Listed below are the lattice parameter a and minimum optical phonon frequency of 11 crystals of space group R3m that contain selenium. The numbers come from calculations with r2SCAN+rVV10 as the method and VASP as the code.

| crystal | a (Å) | min. optical phonon at Γ (cm⁻¹) |
|---|---|---|
| ScBiTeSe2 | 4.0751 | 43.20 |
| ScSbTeSe2 | 4.0225 | 48.22 |
| ScInTeSe2 | 3.9922 | 17.98 |
| GeSb2Se4 | 3.9879 | 41.31 |
| GaInSe3 | 3.9245 | 38.29 |
| GeSe | 3.9208 | 105.98 |
| ScAsTeSe2 | 3.8967 | 44.46 |
| GaInSe2 | 3.8799 | 45.92 |
| MoTeSe | 3.4296 | 139.49 |
| MoSe2 | 3.3119 | 169.54 |
| MoSeS | 3.2426 | 208.56 |

The highest minimum optical phonon frequency in this set belongs to MoSeS (208.56 cm⁻¹) and the lowest to ScInTeSe2 (17.98 cm⁻¹). As a rule, where the lattice parameter a is larger, the minimum optical phonon frequency is lower.

The tendency does not hold for ScSbTeSe2 compared with GaInSe3. With 4.0225 Å its lattice parameter a is larger than the 3.9245 Å of GaInSe3, while its minimum optical phonon frequency of 48.22 cm⁻¹ is higher than 38.29 cm⁻¹. Replacing one element by the next in its group, as in ScAsTeSe2 44.46 cm⁻¹, ScSbTeSe2 48.22 cm⁻¹, ScBiTeSe2 43.20 cm⁻¹, changes the minimum optical phonon frequency without a consistent direction.